The table lists maximum atomic spin moment and defect formation energy for 7 point defects in crystals that contain phosphorus. All values were calculated with PBEsol in VASP 6.6.1.

```
crystal   crystal structure                                            defect  max. spin moment of an atom (μB)  defect formation energy (eV)
MnNiP                 P-62m                      Ni vacancy, cell of 26 atoms                              2.42                           1.2
Fe3P                    I-4                Fe-on-P antisite, cell of 32 atoms                              2.09                           1.4
CaCo2P2              I4/mmm                P-on-Co antisite, cell of 25 atoms                              0.55                           2.9
Na6AsPS8                P-4  As-on-S antisite (next to 1 P), cell of 32 atoms                              0.32                           2.5
LuPO4              I4_1/amd                      Lu vacancy, cell of 35 atoms                              0.31                          15.3
Sr3P2O8                R-3m        Sr vacancy (6-fold site), cell of 51 atoms                              0.11                          10.6
Al4AsP3                  Pm        As vacancy (site 1 of 2), cell of 31 atoms                              0.06                           3.9
```

The Lu vacancy in LuPO4 has the highest defect formation energy, at 15.3 eV. The Ni vacancy in MnNiP has the lowest, at 1.2 eV. Compare defect formation energy and maximum atomic spin moment. In most cases, the crystal with the higher defect formation energy has the smaller maximum atomic spin moment. The tendency does not hold for the Lu vacancy in LuPO4 and the As vacancy in Al4AsP3. The defect formation energy is 15.3 eV for the Lu vacancy in LuPO4 and 3.9 eV for the As vacancy in Al4AsP3. The maximum atomic spin moment is 0.31 μB for the Lu vacancy in LuPO4 and 0.06 μB for the As vacancy in Al4AsP3, so larger for the Lu vacancy in LuPO4. We treat neutral defects only. Atoms are exchanged with the pure elements.